# Mean nearest-neighbour distance and density across crystals that contain zinc

We calculate the mean nearest-neighbour distance and density of 9 crystals that contain zinc with PBE in VASP and collect the values in the table below. The mean atomic mass is not a result of the calculations but follows from the formula.

```json
[
  {"crystal": "ZnBC", "structure": "P-6m2", "mean nearest-neighbour distance (Å)": 1.935, "density (g/cm³)": 4.5, "mean atomic mass (u)": 29.4},
  {"crystal": "Zn5Se2S3", "structure": "Imm2", "mean nearest-neighbour distance (Å)": 2.395, "density (g/cm³)": 5.1, "mean atomic mass (u)": 58.1},
  {"crystal": "ZnSn2O3", "structure": "Immm", "mean nearest-neighbour distance (Å)": 2.156, "density (g/cm³)": 6.0, "mean atomic mass (u)": 58.5},
  {"crystal": "ZnSeO4", "structure": "F-43m", "mean nearest-neighbour distance (Å)": 1.906, "density (g/cm³)": 3.3, "mean atomic mass (u)": 34.7},
  {"crystal": "CdZnS2", "structure": "P3m1", "mean nearest-neighbour distance (Å)": 2.412, "density (g/cm³)": 4.4, "mean atomic mass (u)": 60.5},
  {"crystal": "ZnCdTe2", "structure": "I-42d", "mean nearest-neighbour distance (Å)": 2.728, "density (g/cm³)": 5.5, "mean atomic mass (u)": 108.2},
  {"crystal": "Zn8Au5", "structure": "I-43m", "mean nearest-neighbour distance (Å)": 2.671, "density (g/cm³)": 12.0, "mean atomic mass (u)": 116.0},
  {"crystal": "Mg3ZnSeS3", "structure": "Cm", "mean nearest-neighbour distance (Å)": 2.429, "density (g/cm³)": 2.8, "mean atomic mass (u)": 39.2},
  {"crystal": "LiZnN", "structure": "P4/nmm", "mean nearest-neighbour distance (Å)": 2.169, "density (g/cm³)": 4.5, "mean atomic mass (u)": 28.8}
]
```

In most pairs of crystals, the one with the higher mean atomic mass also has the larger mean nearest-neighbour distance. Compare ZnSn2O3 with Mg3ZnSeS3: ZnSn2O3 has the higher mean atomic mass (58.5 u versus 39.2 u) but the smaller mean nearest-neighbour distance (2.156 Å versus 2.429 Å). The mean nearest-neighbour distance ranges from 1.906 Å for ZnSeO4 to 2.728 Å for ZnCdTe2.

PBE usually gives volumes slightly larger than measured, and so densities slightly too low.